**Calculated ionisation energy, electron affinity and minimum direct gap of films with (010) faces**

For 9 films with (010) faces, the ionisation energy, electron affinity and minimum direct gap were calculated with revPBE using SIESTA 5.4.2, and the results are given below. A prior relaxation with PBE provided the crystal structures for these calculations.

| crystal | crystal structure | film | ionisation energy (eV) | electron affinity (eV) | minimum direct gap (eV) |
|---|---|---|---|---|---|
| Ti2SiTe6(010) | C2/m | 7.3 Å | 4.9 | 4.5 | 0.429 |
| Ga3AsP2(010) | Imm2 | 17.8 Å | 5.0 | 3.9 | 1.462 |
| Mg2CdO3(010) | Immm | 9.0 Å | 4.7 | 2.9 | 1.863 |
| Cs2CuAgO2(010) | C2/m | 8.9 Å | 2.1 | 1.0 | 1.088 |
| YSc2N3(010) | Immm | 7.0 Å | 2.9 | 2.7 | 0.226 |
| BaAl2Si2(010) | Pnma | 4.3 Å | 3.2 | 2.7 | 0.529 |
| HfO2(010) | P2_1/c | 5.2 Å | 3.6 | 1.3 | 2.296 |
| BaAu2PbO4(010) | C2/m | 3.8 Å | 5.0 | 4.4 | 0.643 |
| Ta2O5(010) | Pmmn | 19.7 Å | 5.3 | 4.3 | 1.896 |

The largest electron affinity in the table belongs to Ti2SiTe6(010) (4.5 eV), the smallest to Cs2CuAgO2(010) (1.0 eV). Crystals with a larger electron affinity mostly have a higher ionisation energy as well, though not without exception. Compare Ti2SiTe6(010) and Ta2O5(010): the electron affinity is 4.5 eV for Ti2SiTe6(010) and 4.3 eV for Ta2O5(010), yet the ionisation energy of Ti2SiTe6(010), 4.9 eV, is lower than that of Ta2O5(010), 5.3 eV.